Calculation setup: r2SCAN+D3(BJ)-ATM, code unnamed. The table gives band gap, volume per atom, density and Poisson's ratio for 11 crystals that contain antimony.

```
crystal       structure  band gap (eV)  volume per atom (Å³)  density (g/cm³)  Poisson's ratio
In4Bi3Sb          P-43m          0.000                 37.19              6.7            0.311
KBa4Sb3O         I4/mcm          1.320                 36.07              5.0            0.230
In4SbAs3          P-43m          0.000                 29.77              5.6            0.296
GaIn3SbAs3         Amm2          0.000                 28.35              5.6            0.284
In4SbP3           P-43m          0.380                 27.63              5.1            0.291
Al3Sb2As           P3m1          0.720                 26.89              4.1            0.264
Al2SbAs            P3m1          1.032                 25.79              4.0            0.259
Ga2SbAs            P3m1          0.000                 25.48              5.5            0.244
Al2In2SbAsP2       Pmm2          1.152                 25.38              4.4            0.278
In4SbN3           P-43m          0.000                 19.42              6.7            0.369
Ba2AlSbO6        P4/mmm          1.058                 12.75              6.8            0.213
```

Poisson's ratio and band gap run against each other here: a higher Poisson's ratio mostly comes with a smaller band gap. In4SbP3 and Ga2SbAs do not fit the tendency. The Poisson's ratio of In4SbP3 is higher (0.291 against 0.244), while its band gap is larger (0.380 eV against 0.000 eV).